Lattice parameter a and band gap for a set of crystals of space group I4_1/a

Table 1 lists the lattice parameter a and band gap of 6 crystals of space group I4_1/a, calculated at the LDA level with the unnamed plane-wave code.

| crystal | a (Å) | band gap (eV) |
|---|---|---|
| ZrHfO4 | 5.017 | 4.186 |
| CaWO4 | 5.152 | 4.055 |
| CaMoO4 | 5.135 | 3.352 |
| YVO4 | 4.960 | 2.791 |
| ScVO4 | 4.793 | 2.397 |
| NaIO4 | 5.202 | 1.740 |

Among the crystals listed, the largest lattice parameter a is found for NaIO4, at 5.202 Å, while ScVO4 has the smallest, at 4.793 Å. Within this set, the band gap shows no evident dependence on the lattice parameter a.